Calculated gap between filled and empty levels and maximum shift of a host atom of point defects in crystals that contain chlorine

For each of 10 point defects in crystals that contain chlorine, the table gives gap between filled and empty levels and maximum shift of a host atom. The values come from calculations with PBE, carried out in the unnamed code.

| crystal | crystal structure | defect | gap between filled and empty levels (eV) | max. shift of a host atom (Å) |
|---|---|---|---|---|
| RbTl5BrCl5 | Pmmm | Br-on-Cl antisite (site 1 of 3), cell of 24 atoms | 2.58 | 0.07 |
| BaClF | P4/nmm | H interstitial, cell of 25 atoms | 2.00 | 0.09 |
| Na4Li2MnCl8 | I4/mmm | Li-on-Na antisite, cell of 30 atoms | 2.47 | 0.12 |
| CaClF | P4/nmm | Ca vacancy, cell of 47 atoms | 0.00 | 0.21 |
| Ba3CaCl4F4 | I4mm | Cl vacancy (13-fold site), cell of 23 atoms | 0.39 | 0.31 |
| Cu3TeS3Cl | R3m | Te vacancy, cell of 31 atoms | 0.00 | 0.46 |
| CsCaCl3 | Cmmm | Li interstitial, −1.5% biaxial strain in the (110) plane, cell of 31 atoms | 0.00 | 0.60 |
| FeH4Cl2O2 | C2/m | Fe vacancy, cell of 35 atoms | 0.00 | 0.65 |
| Ag4Br3Cl | Pm-3m | H interstitial, cell of 33 atoms | 0.00 | 0.98 |
| InCl | Cmcm | H interstitial, cell of 25 atoms | 0.00 | 2.26 |

The largest maximum shift of a host atom in the table belongs to the H interstitial in InCl (2.26 Å), the smallest maximum shift of a host atom to the Br-on-Cl antisite in RbTl5BrCl5 (0.07 Å). The table shows a tendency for the maximum shift of a host atom to be smaller in crystals whose gap between filled and empty levels is larger. Against the trend, the Li-on-Na antisite in Na4Li2MnCl8, although its gap between filled and empty levels (2.47 eV) is larger than that of the H interstitial in BaClF (2.00 eV), has a maximum shift of a host atom of 0.12 Å, which is larger than the 0.09 Å of the H interstitial in BaClF.